### Calculated minimum optical phonon frequency, volume per atom and maximum zone-centre phonon frequency without LO shift of crystals of three elements

In a series of UPET calculations with PET-OMat-S, the minimum optical phonon frequency, volume per atom and maximum zone-centre phonon frequency without LO shift were determined for 9 crystals of three elements, and the table summarizes the outcome.

\begin{tabular}{lrrrr}
\hline
crystal & structure & min. optical phonon at Γ (cm⁻¹) & volume per atom (Å³) & max. phonon at Γ, no LO shift (cm⁻¹) \\
\hline
AlNi6Bi & Pmm2 & 99 & 12.61 & 296.79 \\
Mg4CdO5 & I-4m2 & 77 & 13.13 & 626.02 \\
Ni4PtSi10 & Immm & 67 & 13.94 & 426.94 \\
Pd2SiGe & P4/mmm & 55 & 15.38 & 280.81 \\
Zn3CdO4 & P3m1 & 50 & 13.46 & 542.26 \\
BaMnF6 & Fm-3m & 22 & 21.89 & 578.30 \\
Li2IBr & P4/mmm & -91 & 24.28 & 241.59 \\
WSO6 & P6/mmm & -556 & 13.20 & 1080.28 \\
SbTe3H & R-3 & -811 & 26.30 & 689.08 \\
\hline
\end{tabular}

Within the table, SbTe3H has the largest volume per atom, at 26.30 Å³, while AlNi6Bi has the smallest, at 12.61 Å³. Crystals with a higher minimum optical phonon frequency tend to have a smaller volume per atom, although the trend is not strict.

One pair that departs from this trend is Pd2SiGe and WSO6. Although the minimum optical phonon frequency of Pd2SiGe is higher (55 cm⁻¹ compared with -556 cm⁻¹), its volume per atom of 15.38 Å³ is larger than the 13.20 Å³ found for WSO6. For the 3 crystals that contain oxygen, the mean volume per atom is 13.26 Å³, and for all other crystals in the table it is 19.07 Å³.

The table below gives the computed phonon frequencies. By convention, an imaginary frequency is entered as a negative number, and its appearance shows that the structure is not stable in this form.